The change in volume per atom and distance to the site's neighbours were calculated for 10 point defects in crystals that contain silicon. The method is r2SCAN. The program is the unnamed code.

\begin{tabular}{lrrrr}
\hline
crystal & crystal structure & defect & change in volume (\%) & mean distance to neighbours (Å) \\
\hline
Co3Si & P6\_3/mmc & Ga-doped, cell of 24 atoms & 5.55 & 2.50 \\
Pd2Si & P-62m & 5.56\% Ge & 0.44 & 2.64 \\
Hf5Si3 & P6\_3/mcm & 10\% Zr & 0.50 & 3.19 \\
Cu2HgSiTe4 & I-42m & Br-doped, cell of 32 atoms & 1.96 & 3.08 \\
Ni6Pt2Si7Ge & Pm & 16.7\% Al & 7.15 & 2.74 \\
Si & Ia-3 & 6.25\% Bi & 5.22 & 2.71 \\
HfSiC2 & P6\_3mc & Ga-doped, +0.8\% biaxial strain in the (0001) plane, cell of 32 atoms & 0.46 & 2.10 \\
TiSi2 & Fddd & 6.25\% Sn, −3\% biaxial strain in the (010) plane & 1.41 & 2.72 \\
In2Si2O7 & C2/m & Br-doped, cell of 44 atoms & 4.46 & 2.25 \\
Ta2W3Si8Ge2 & Fmm2 & 16.7\% Bi & 1.74 & 2.77 \\
\hline
\end{tabular}

The distance to the site's neighbours is largest for Hf5Si3 with 10% Zr (3.19 Å) and smallest for Ga-doped HfSiC2 (2.10 Å). The change in volume per atom and the distance to the site's neighbours show no clear relation in this table.